**Crystals of space group P3m1: density and volume per atom**

For 6 crystals of space group P3m1, the table gives the density and volume per atom as calculated with SevenNet-l3i5 using SevenNet.

```
crystal	density (g/cm³)	volume per atom (Å³)
CoPd	10.20	13.5
Ga2InSb2As	5.31	29.9
YAgSe2	5.11	28.8
SiGe3	4.47	22.9
Al2AsP	3.01	22.0
Mg8SeS7	2.19	23.6
```

Across these crystals, the volume per atom gives no clear guide to the density. To obtain the density in g/cm³, divide the mean atomic mass in u by the volume per atom in Å³ and multiply by 1.6605. The volume per atom ranges from 13.5 Å³ for CoPd to 29.9 Å³ for Ga2InSb2As.